# Computed densities of states near the Fermi level for a set of crystals that contain zinc

Using VASP 6.6.1 at the r2SCAN level, the densities of states near the Fermi level were computed for 18 crystals that contain zinc, and the table below reports them. The geometries entering the workflow had already been relaxed using PBEsol, not the method of the property calculations. The mean atomic mass is taken from the chemical formula and does not depend on the calculations.

<table>
<tr><th>crystal</th><th>structure</th><th>DOS within 0.2 eV of the Fermi level (states/eV per atom)</th><th>mean atomic mass (u)</th></tr>
<tr><td>CaZn2SbAs</td><td>P3m1</td><td>0.01</td><td>74</td></tr>
<tr><td>ZnIn2O4</td><td>I4/mmm</td><td>0.09</td><td>51</td></tr>
<tr><td>Zn2AsI</td><td>P3m1</td><td>0.10</td><td>83</td></tr>
<tr><td>LiZn7</td><td>P-6m2</td><td>0.17</td><td>58</td></tr>
<tr><td>Li4ZnAg2Ge</td><td>R3m</td><td>0.24</td><td>48</td></tr>
<tr><td>CaZn2Pb2</td><td>P4/nmm</td><td>0.25</td><td>117</td></tr>
<tr><td>ZnIn2Pd</td><td>Pmm2</td><td>0.28</td><td>100</td></tr>
<tr><td>ZnPbTeSe</td><td>Fmmm</td><td>0.30</td><td>120</td></tr>
<tr><td>ZnInAs</td><td>half-Heusler</td><td>0.30</td><td>85</td></tr>
<tr><td>ZnHg3</td><td>Cu3Au type</td><td>0.32</td><td>167</td></tr>
<tr><td>Li2ZnPt</td><td>P4/mmm</td><td>0.35</td><td>69</td></tr>
<tr><td>ZnPdPb2</td><td>Pmm2</td><td>0.35</td><td>147</td></tr>
<tr><td>Zn2AuIrGe2</td><td>R3m</td><td>0.39</td><td>111</td></tr>
<tr><td>VZn3</td><td>Cu3Au type</td><td>0.46</td><td>62</td></tr>
<tr><td>TiZn</td><td>WC type</td><td>0.61</td><td>57</td></tr>
<tr><td>Sr5Zn4Al</td><td>P4/mmm</td><td>0.64</td><td>73</td></tr>
<tr><td>Zr2ZnAl2Ni</td><td>C2/m</td><td>0.68</td><td>60</td></tr>
<tr><td>La6ZnInC2</td><td>P4/mmm</td><td>0.87</td><td>104</td></tr>
</table>

In this table, mean atomic mass and density of states near the Fermi level show no clear relation to each other. A similar mean atomic mass, 74 u for CaZn2SbAs and 73 u for Sr5Zn4Al, does not lead to a similar density of states near the Fermi level here: the values are 0.01 states/eV per atom and 0.64 states/eV per atom. Averaged over the 3 crystals that contain arsenic, the density of states near the Fermi level is 0.14 states/eV per atom. For the rest of the table the mean is 0.40 states/eV per atom.